Comparing point defects in crystals that contain gallium by substitution energy and distance to the site's neighbours

The table below lists the substitution energy and distance to the site's neighbours of 16 point defects in crystals that contain gallium, all calculated with MACE-MPA-0+D3(BJ) in MACE.

```
crystal	crystal structure	defect	substitution energy (eV)	mean distance to neighbours (Å)
Ga4Se3S	P3m1	N-doped, cell of 32 atoms	2.338	1.97
AlGa2In3P6	Cm	Pb-doped, cell of 36 atoms	1.607	2.70
Al2Ga3As5	R3m	Fe-doped, cell of 30 atoms	1.466	2.37
GaInTeSe	R3m	As-doped, −2.4% biaxial strain in the (0001) plane, cell of 28 atoms	1.218	2.60
Ga4TeSe3	P3m1	As-doped, +2.4% biaxial strain in the (0001) plane, cell of 32 atoms	1.193	2.45
YGa4InN6	P3m1	As-doped, cell of 36 atoms	1.192	2.43
AlGa2As3	Imm2	Ge-doped, cell of 30 atoms	1.172	2.44
Ga3InSe2S2	P3m1	Pb-doped, cell of 32 atoms	1.130	2.63
GaAlAs2	P3m1	Cd-doped, cell of 48 atoms	1.049	2.59
Ga4As3P	P-43m	Sb-doped, cell of 32 atoms	0.693	2.61
AlGaBiSb	R3m	Ge-doped, cell of 28 atoms	0.556	2.48
GaIn3Se3S	P3m1	Cd-doped, +3% biaxial strain in the (0001) plane, cell of 32 atoms	0.531	2.70
Ga4Te3Se	P-3m1	P-doped, cell of 48 atoms	0.471	2.33
GaSe	–	Zn-doped, sheet, cell of 36 atoms	0.388	2.48
Ga3InSe4	P3m1	Zn-doped, cell of 32 atoms	0.242	2.45
Ga6AsN5	P31m	Si-doped, cell of 36 atoms	-0.885	1.81
```

If we split the table, the 6 crystals that contain indium average 2.58 Å in distance to the site's neighbours, and the remaining ones 2.35 Å. In this table the substitution energy and the distance to the site's neighbours do not seem to be related in any clear way.

The defect energies refer to neutral defects, with atoms taken from or given to the pure elements.